### Crystals of space group I4mm compared by lattice parameter a and band gap

The following table brings together 16 crystals of space group I4mm, with lattice parameter a and band gap for each, as calculated with optB88-vdW in the program SIESTA 5.4.2.

```json
[
  {"crystal": "Ba3VRhO7", "a (Å)": 4.04, "band gap (eV)": 0.000},
  {"crystal": "Ba3TaRhO7", "a (Å)": 4.09, "band gap (eV)": 0.000},
  {"crystal": "Ba3NbRhO7", "a (Å)": 4.10, "band gap (eV)": 0.000},
  {"crystal": "LaFeGe3", "a (Å)": 4.39, "band gap (eV)": 0.000},
  {"crystal": "LaRuGe3", "a (Å)": 4.49, "band gap (eV)": 0.000},
  {"crystal": "LaIrGe3", "a (Å)": 4.52, "band gap (eV)": 0.000},
  {"crystal": "Ca4BiPO", "a (Å)": 4.59, "band gap (eV)": 1.133},
  {"crystal": "TaVO5", "a (Å)": 5.15, "band gap (eV)": 0.162},
  {"crystal": "TaNbO5", "a (Å)": 5.30, "band gap (eV)": 1.213},
  {"crystal": "HfMoO5", "a (Å)": 5.32, "band gap (eV)": 0.870},
  {"crystal": "ZrWO5", "a (Å)": 5.36, "band gap (eV)": 1.321},
  {"crystal": "WSnO5", "a (Å)": 5.38, "band gap (eV)": 1.618},
  {"crystal": "TaSbO5", "a (Å)": 5.38, "band gap (eV)": 1.218},
  {"crystal": "CdCu2SnO4", "a (Å)": 5.60, "band gap (eV)": 0.000},
  {"crystal": "BaSrTi2O6", "a (Å)": 5.61, "band gap (eV)": 1.803},
  {"crystal": "ZnPb3O4", "a (Å)": 5.79, "band gap (eV)": 1.710}
]
```

The 3 crystals in the table that contain germanium have a mean band gap of 0.000 eV, compared with 0.850 eV for the rest. Broadly speaking, a larger band gap goes hand in hand with a larger lattice parameter a in this table. Ca4BiPO and CdCu2SnO4 go against the tendency: Ca4BiPO has the larger band gap of the two (1.133 eV against 0.000 eV), while its lattice parameter a is smaller (4.59 Å against 5.60 Å).